# Table of crystals that contain silicon with mean nearest-neighbour distance and density

The following table holds mean nearest-neighbour distance and density of 9 crystals that contain silicon, as computed with r2SCAN+D4 in the unnamed code.

| crystal | structure | mean nearest-neighbour distance (Å) | density (g/cm³) |
|---|---|---|---|
| K2BaSi4 | Ima2 | 2.7866 | 2.57 |
| CdSiBi2 | I-42d | 2.7401 | 6.98 |
| BaLi2Si4 | Ima2 | 2.6082 | 2.70 |
| CuSi2P3 | Imm2 | 2.2273 | 3.33 |
| MgSiO3 | Cmcm | 1.8401 | 4.14 |
| Si3N4 | Fd-3m | 1.7981 | 4.06 |
| Si3N4 | P31c | 1.7237 | 3.21 |
| GaCuSiO4 | Cc | 1.6921 | 4.80 |
| SiC2N4 | Pn-3m | 1.2671 | 1.23 |

Comparing the density with the mean nearest-neighbour distance across the table reveals no clear pattern. Among these crystals, CdSiBi2 shows the highest density (6.98 g/cm³), while SiC2N4 shows the lowest (1.23 g/cm³).